# Calculated basal-plane Drude plasma energy, density and electron mean free path at 300 K of crystals that contain copper

The table below lists the basal-plane Drude plasma energy, density and electron mean free path at 300 K of 9 crystals that contain copper. All values were calculated with PBEsol in the unnamed code.

| crystal | basal-plane Drude plasma energy (eV) | density (g/cm³) | electron mean free path at 300 K (nm) |
|---|---|---|---|
| LiCu2P2 (I4/mmm) | 4.8 | 4.7 | 17.9 |
| SrCuPdGe2 (I-4m2) | 5.1 | 7.1 | 5.4 |
| ZnNiCu2 (P4/mmm) | 6.5 | 9.1 | 30.5 |
| InNiCu2 (P4/mmm) | 7.0 | 9.5 | 11.3 |
| CuAuGe2 (P-3m1) | 8.2 | 9.9 | 6.2 |
| InCuAg2 (I-4m2) | 8.8 | 10.0 | 16.1 |
| Cu2Ru (CdI2 type) | 7.4 | 10.3 | 5.9 |
| InCuPd2 (P4/mmm) | 4.3 | 10.9 | 27.6 |
| Cu2AgIr (I-4m2) | 3.2 | 13.2 | 8.2 |

Of the crystals in the table, InCuAg2 has the highest basal-plane Drude plasma energy, at 8.8 eV, and Cu2AgIr has the lowest, at 3.2 eV. The basal-plane Drude plasma energy does not follow the electron mean free path at 300 K in any clear way across this set.